### Maximum gap near the Fermi level and distance to the site's neighbours of gallium-doped crystals

Below are 11 gallium-doped crystals. For each one the maximum gap near the Fermi level and distance to the site's neighbours were calculated with HSE06, using VASP.

| crystal | crystal structure | defect | max. gap near the Fermi level (eV) | mean distance to neighbours (Å) |
|---|---|---|---|---|
| Cu2HgSiTe4 | I-42m | Ga-doped, cell of 40 atoms | 0.614 | 2.7449 |
| AgInTe2 | P-4m2 | Ga-doped, cell of 32 atoms | 0.738 | 2.6643 |
| InAgSe2 | I-42d | Ga-doped, cell of 40 atoms | 1.090 | 2.4348 |
| Mg2C | antifluorite | Ga-doped, cell of 24 atoms | 1.298 | 2.2764 |
| AlCdAsSe | R3m | Ga-doped, cell of 28 atoms | 1.826 | 2.4854 |
| MgSiP2 | I-42d | Ga-doped, cell of 64 atoms | 1.856 | 2.3489 |
| AlAgO2 | P6_3/mmc | Ga-doped, cell of 32 atoms | 2.821 | 1.9786 |
| GeN2 | Pa-3 | Ga-doped, cell of 24 atoms | 3.536 | 2.0497 |
| SiC2N4 | Pn-3m | Ga-doped, cell of 56 atoms | 3.661 | 1.6796 |
| MgO | rock salt | Ga-doped, cell of 32 atoms | 4.094 | 2.1919 |
| BN | zinc blende | Ga-doped, cell of 54 atoms | 5.636 | 1.7789 |

Crystals with a larger distance to the site's neighbours mostly have a smaller maximum gap near the Fermi level. Not every pair follows the trend. Take Ga-doped MgO and Ga-doped AlAgO2, with a distance to the site's neighbours of 2.1919 Å and 1.9786 Å. The maximum gap near the Fermi level values are 4.094 eV and 2.821 eV. So the maximum gap near the Fermi level of Ga-doped MgO is larger, against the trend. Of all the crystals, Ga-doped Cu2HgSiTe4 has the largest distance to the site's neighbours. It is 2.7449 Å. At the other end stands Ga-doped SiC2N4, with 1.6796 Å.